# Computed formation energy, density and bulk modulus for crystals of space group P2_1

We calculated the formation energy, density and bulk modulus of 9 crystals of space group P2_1 with PET-OMat-S, using UPET, and collected the results in the table.

| crystal | formation energy (eV/atom) | density (g/cm³) | bulk modulus (GPa) |
|---|---|---|---|
| NiRuSi2 | -0.5883 | 7.3 | 211 |
| CoRuSi2 | -0.5886 | 7.4 | 203 |
| FeCoSiGe | -0.3219 | 7.6 | 177 |
| CoNiSiGe | -0.3273 | 7.6 | 170 |
| Al2CoNi | -0.5222 | 5.8 | 154 |
| Pd4Si3Ge | -0.5029 | 7.8 | 136 |
| CuAgPdSn | -0.1794 | 9.8 | 106 |
| Pt2Bi3P | -0.2084 | 12.2 | 89 |
| Na5AlSe2S2 | -1.1294 | 2.5 | 22 |

Pt2Bi3P has the highest density, 12.2 g/cm³, and Na5AlSe2S2 the lowest, 2.5 g/cm³. As a rule, the higher the density, the higher the formation energy, though not without exceptions. Not every pair follows this. For CoRuSi2 and Al2CoNi the density is 7.4 g/cm³ and 5.8 g/cm³, and the formation energy is -0.5886 eV/atom and -0.5222 eV/atom, so CoRuSi2 has the higher density but the lower formation energy.